Results for crystals of space group R32 that contain oxygen: minimum optical phonon frequency and density

Calculations with SevenNet-l3i5 in SevenNet 0.13.0 give the minimum optical phonon frequency and density of 6 crystals of space group R32 that contain oxygen. The table collects the results.

```
crystal    min. optical phonon at Γ (cm⁻¹)  density (g/cm³)
LaAl2BiO6                              -89              7.5
SrTiBi2O6                             -261              6.5
SrTiAl2O6                             -317              4.6
RbLiTa2O6                             -184              7.1
NaLiTa2O6                             -121              7.0
KLiTa2O6                              -152              6.7
```

The density and the minimum optical phonon frequency tend to rise together. Where the density is higher, the minimum optical phonon frequency is mostly higher too. Compare RbLiTa2O6 and NaLiTa2O6. The density of RbLiTa2O6 is higher, at 7.1 g/cm³ against 7.0 g/cm³. Yet its minimum optical phonon frequency is lower: -184 cm⁻¹ against -121 cm⁻¹. The minimum optical phonon frequency reaches its maximum for LaAl2BiO6 and its minimum for SrTiAl2O6. The two values are -89 cm⁻¹ and -317 cm⁻¹. A single element changes in the series NaLiTa2O6 -121 cm⁻¹, KLiTa2O6 -152 cm⁻¹, RbLiTa2O6 -184 cm⁻¹, each time to the one below it. The minimum optical phonon frequency goes down each time. A negative entry among the phonon frequencies marks an imaginary frequency. Its presence indicates that the structure, as given, is not stable. These calculations cannot tell us whether every crystal listed can be made. Some are known only on paper.